Summary of mean nearest-neighbour distances for crystals that contain niobium

The following table gives the mean nearest-neighbour distances of 8 crystals that contain niobium, as calculated in UPET with PET-OMat-S. The mean atomic mass is taken from the formula of each crystal and was not calculated.

<table>
<tr><th>crystal</th><th>structure</th><th>mean nearest-neighbour distance (Å)</th><th>mean atomic mass (u)</th></tr>
<tr><td>ScNbO4</td><td>Cmmm</td><td>2.025</td><td>34</td></tr>
<tr><td>TiNbV2Si8</td><td>Pmm2</td><td>2.490</td><td>39</td></tr>
<tr><td>Nb3MoN4</td><td>Pmm2</td><td>2.212</td><td>54</td></tr>
<tr><td>TaNb2C3</td><td>C2/m</td><td>2.235</td><td>67</td></tr>
<tr><td>NbGa3</td><td>I4/mmm</td><td>2.712</td><td>76</td></tr>
<tr><td>TaNbCo3Ru3</td><td>P4mm</td><td>2.615</td><td>94</td></tr>
<tr><td>Nb3Rh</td><td>Pm-3n</td><td>2.663</td><td>95</td></tr>
<tr><td>Ta3Nb2Ru3</td><td>R-3m</td><td>2.759</td><td>129</td></tr>
</table>

In most cases, a larger mean nearest-neighbour distance goes together with a higher mean atomic mass. One exception: TiNbV2Si8 has a larger mean nearest-neighbour distance than Nb3MoN4 (2.490 Å against 2.212 Å), while the mean atomic mass of TiNbV2Si8 is lower (39 u against 54 u).